We calculated the defect formation energy and density of states near the Fermi level of 8 boron interstitials in crystals that contain aluminium with r2SCAN, using VASP. The table shows the results.

| crystal | crystal structure | defect | defect formation energy (eV) | DOS within 0.4 eV of the Fermi level (states/eV per atom) |
|---|---|---|---|---|
| Sc2AlSi2 | P4/mbm | B interstitial, cell of 31 atoms | 0.997 | 0.36 |
| Al3Pd2 | P-3m1 | B interstitial, cell of 31 atoms | 2.730 | 0.24 |
| ThLuAl6 | P-6m2 | B interstitial, cell of 25 atoms | 1.216 | 0.36 |
| Al3Rh2Ru | P4/mmm | B interstitial, cell of 25 atoms | 2.279 | 0.23 |
| AlPd6BBi | P-6 | B interstitial, cell of 28 atoms | 0.417 | 0.26 |
| HfAl2 | P6_3/mmc | B interstitial, cell of 37 atoms | 2.375 | 0.33 |
| ThAlRh | P-62m | B interstitial, cell of 28 atoms | 1.317 | 0.57 |
| AlNi | CsCl type | B interstitial, cell of 33 atoms | 3.229 | 0.39 |

The B interstitial in ThAlRh has the highest density of states near the Fermi level in the table, 0.57 states/eV per atom, and the B interstitial in Al3Rh2Ru has the lowest, 0.23 states/eV per atom. No clear connection between the density of states near the Fermi level and the defect formation energy can be seen in this table.

The energies listed are for neutral defects, taking the pure elements as the source and sink of atoms.